For 10 crystals of space group Pmmm I ran PBEsol calculations in VASP to get the formation energy and net spin moment per atom. The values are in the table.

| crystal | formation energy (eV/atom) | net moment per atom (μB) |
|---|---|---|
| SrMnCO2 | −1.0527 | 0.0 |
| CoNi2W | 0.0413 | 0.0 |
| CoNi2Mo | 0.0361 | 0.0 |
| MnNi2Pd | −0.0353 | 0.0 |
| TaMnB4 | −0.4770 | 0.0 |
| Sr2MnAlO5F | −2.8178 | 0.3 |
| Co3Ni7PdPt | 0.0383 | 0.9 |
| Fe3Ni7PdPt | −0.0624 | 1.1 |
| Fe2Ni5Pt | −0.1091 | 1.2 |
| InFe3Co4 | 0.0566 | 1.8 |

In these crystals the formation energy and the net spin moment per atom look unrelated. I split the table: the 3 crystals that contain iron average 1.4 μB in net spin moment per atom, the remaining ones 0.2 μB.